Listed below are 9 crystals of three elements together with their formation energy, effective hole mass and mean nearest-neighbour distance, as obtained from calculations with RPBE in VASP 6.6.1.

\begin{tabular}{lrrrr}
\hline
crystal & structure & formation energy (eV/atom) & hole mass (mₑ) & mean nearest-neighbour distance (Å) \\
\hline
TaGaC2 & P6\_3mc & 0.19 & 0.73 & 2.049 \\
Si22GeSn & P1 & 0.03 & 0.21 & 2.385 \\
AlBN2 & P3m1 & -0.78 & 0.79 & 1.658 \\
ScTaO4 & P-4m2 & -2.85 & 1.45 & 2.030 \\
Zn2TeSe & P3m1 & -0.56 & 0.21 & 2.572 \\
Sc2SO2 & I4/mmm & -2.71 & 0.66 & 2.292 \\
YTaO4 & P-4m2 & -2.85 & 1.49 & 2.109 \\
Sc5GaN6 & P2/m & -1.39 & 0.38 & 2.238 \\
Sc2SeO2 & I4/mmm & -2.71 & 0.51 & 2.320 \\
\hline
\end{tabular}

Ordering the crystals by effective hole mass shows that the mean nearest-neighbour distance mostly runs the other way. Those with a larger effective hole mass usually have a smaller mean nearest-neighbour distance. Against this tendency, YTaO4 has a larger effective hole mass than AlBN2 (1.49 mₑ and 0.79 mₑ) but a larger mean nearest-neighbour distance (2.109 Å and 1.658 Å).